**Calculated volume per atom and density for crystals of two elements**

Using UPET with PET-OMAD-S+D3(BJ), we calculated the volume per atom and density of 10 crystals of two elements. The table summarises these values. The mean atomic mass follows from the formula and does not depend on the calculations.

| crystal | structure | mean atomic mass (u) | volume per atom (Å³) | density (g/cm³) |
|---|---|---|---|---|
| SiO2 | Fddd | 20.03 | 13.7 | 2.426 |
| SeF4 | P2_12_12_1 | 30.99 | 15.9 | 3.234 |
| BrF3 | Cmc2_1 | 34.22 | 16.5 | 3.439 |
| CdS | zinc blende | 72.23 | 24.0 | 4.991 |
| NiO2 | CdI2 type | 30.23 | 9.8 | 5.137 |
| CuBr | zinc blende | 71.72 | 21.0 | 5.665 |
| CdSe | zinc blende | 95.69 | 27.3 | 5.830 |
| CdTe | zinc blende | 120.00 | 33.0 | 6.045 |
| BSb | zinc blende | 66.28 | 17.3 | 6.355 |
| FeAs2 | Pnnm | 68.56 | 14.3 | 7.972 |

The largest volume per atom in the table belongs to CdTe (33.0 Å³). The smallest volume per atom belongs to NiO2 (9.8 Å³). Crystals with a larger volume per atom mostly have a higher mean atomic mass as well, although this is a tendency rather than a strict rule. An exception appears with BrF3 and FeAs2. The mean atomic mass of BrF3 is lower (34.22 u, against 68.56 u for FeAs2), even though BrF3 has the larger volume per atom (16.5 Å³, against 14.3 Å³). For CdS 24.0 Å³, CdSe 27.3 Å³, CdTe 33.0 Å³, which differ only in one element from the same group, the volume per atom increases from each crystal to the next.